### Crystals of four elements compared by volume per atom and maximum zone-centre phonon frequency without LO shift

Calculations with PBE, run in VASP, provide the volume per atom and maximum zone-centre phonon frequency without LO shift of the 10 crystals of four elements in the table below.

| crystal | structure | volume per atom (Å³) | max. phonon at Γ, no LO shift (cm⁻¹) |
|---|---|---|---|
| Y2Pt2SbAs | R3m | 23.16 | 197 |
| Cd5Te2SeS2 | I-4m2 | 30.64 | 247 |
| Zn2Cd2SeS3 | Pm | 23.90 | 298 |
| Al3In2As4P | Cm | 25.18 | 401 |
| AlGa6As5P2 | Cm | 22.85 | 402 |
| Zn2BeSeS2 | P3m1 | 19.35 | 569 |
| Al3SbPN | P3m1 | 19.44 | 677 |
| AlGaCu2O4 | P2/m | 10.85 | 703 |
| K2TaVO6 | Fm-3m | 12.14 | 831 |
| LiPbBO4 | I-4 | 12.16 | 877 |

In most cases, a crystal with a higher maximum zone-centre phonon frequency without LO shift shows a smaller volume per atom. The tendency does not hold for Al3In2As4P and Y2Pt2SbAs. Although Al3In2As4P has a higher maximum zone-centre phonon frequency without LO shift (401 cm⁻¹ against 197 cm⁻¹), its volume per atom is larger than that of Y2Pt2SbAs (25.18 Å³ against 23.16 Å³). The comparison of LiPbBO4 with AlGaCu2O4 shows the same kind of departure. With 877 cm⁻¹ against 703 cm⁻¹, LiPbBO4 has the higher maximum zone-centre phonon frequency without LO shift, but its volume per atom of 12.16 Å³ is larger than that of AlGaCu2O4, which is 10.85 Å³. The mean volume per atom is 11.72 Å³ among the 3 crystals that contain oxygen, compared with 23.50 Å³ among the others. The volume per atom ranges from 10.85 Å³ for AlGaCu2O4 to 30.64 Å³ for Cd5Te2SeS2.